The following table gives maximum shift of a host atom, outward shift of the neighbours and defect formation energy for 12 point defects in crystals that contain arsenic. These are calculated values, obtained with GPAW 26.7.0 at the PBE level.

```json
[
  {"crystal": "GaIn3As4", "crystal structure": "P-43m", "defect": "In-on-As antisite, cell of 32 atoms", "max. shift of a host atom (Å)": 0.14, "mean outward shift of neighbours (Å)": 0.113, "defect formation energy (eV)": 2.120},
  {"crystal": "GaAlAs2", "crystal structure": "Pmc2_1", "defect": "Al vacancy, cell of 31 atoms", "max. shift of a host atom (Å)": 0.26, "mean outward shift of neighbours (Å)": -0.238, "defect formation energy (eV)": 3.732},
  {"crystal": "Sr2TlAsI2", "crystal structure": "P-6m2", "defect": "As-on-Tl antisite, +0.75% biaxial strain in the (0001) plane, cell of 24 atoms", "max. shift of a host atom (Å)": 0.13, "mean outward shift of neighbours (Å)": 0.131, "defect formation energy (eV)": 2.474},
  {"crystal": "Al8AsP7", "crystal structure": "Pmm2", "defect": "P-on-Al antisite (site 1 of 6), cell of 32 atoms", "max. shift of a host atom (Å)": 0.06, "mean outward shift of neighbours (Å)": 0.026, "defect formation energy (eV)": 2.830},
  {"crystal": "In2AsP", "crystal structure": "R3m", "defect": "As-on-P antisite, cell of 28 atoms", "max. shift of a host atom (Å)": 0.07, "mean outward shift of neighbours (Å)": 0.066, "defect formation energy (eV)": -0.002},
  {"crystal": "AlInAs2", "crystal structure": "R3m", "defect": "In vacancy, cell of 27 atoms", "max. shift of a host atom (Å)": 0.46, "mean outward shift of neighbours (Å)": -0.319, "defect formation energy (eV)": 3.074},
  {"crystal": "Al2BAs3", "crystal structure": "P3m1", "defect": "As-on-Al antisite (site 2 of 2), cell of 24 atoms", "max. shift of a host atom (Å)": 0.14, "mean outward shift of neighbours (Å)": 0.127, "defect formation energy (eV)": 2.230},
  {"crystal": "AlGa5As6", "crystal structure": "Cm", "defect": "Al-on-As antisite (site 2 of 4), cell of 36 atoms", "max. shift of a host atom (Å)": 0.11, "mean outward shift of neighbours (Å)": 0.037, "defect formation energy (eV)": 2.722},
  {"crystal": "Ga2InAs3", "crystal structure": "P3m1", "defect": "Ga-on-As antisite (site 3 of 6), cell of 36 atoms", "max. shift of a host atom (Å)": 0.03, "mean outward shift of neighbours (Å)": 0.006, "defect formation energy (eV)": 1.948},
  {"crystal": "Al3As2P", "crystal structure": "Cm", "defect": "Al vacancy (site 4 of 6), cell of 35 atoms", "max. shift of a host atom (Å)": 0.21, "mean outward shift of neighbours (Å)": -0.104, "defect formation energy (eV)": 4.265},
  {"crystal": "B6As", "crystal structure": "R-3m", "defect": "As-on-B antisite (next to 6 B), cell of 28 atoms", "max. shift of a host atom (Å)": 0.36, "mean outward shift of neighbours (Å)": 0.155, "defect formation energy (eV)": 4.635},
  {"crystal": "AlAs", "crystal structure": "zinc blende", "defect": "Al-on-As antisite, cell of 32 atoms", "max. shift of a host atom (Å)": 0.10, "mean outward shift of neighbours (Å)": 0.096, "defect formation energy (eV)": 2.788}
]
```

Of the crystals listed, the In vacancy in AlInAs2 has the largest maximum shift of a host atom (0.46 Å) and the Ga-on-As antisite in Ga2InAs3 the smallest (0.03 Å). The data suggest that the defect formation energy is generally higher for crystals with a larger maximum shift of a host atom. This does not hold for every pair. The In-on-As antisite in GaIn3As4 has the larger maximum shift of a host atom (0.14 Å against 0.06 Å for the P-on-Al antisite in Al8AsP7), yet its defect formation energy is lower: 2.120 eV against 2.830 eV. The As-on-Al antisite in Al2BAs3 and the Al-on-As antisite in AlAs are a further exception: the As-on-Al antisite in Al2BAs3 has the larger maximum shift of a host atom (0.14 Å against 0.10 Å), yet its defect formation energy, at 2.230 eV, is lower than that of the Al-on-As antisite in AlAs at 2.788 eV.

The defects are neutral, and their energies are for atoms exchanged with the pure elements.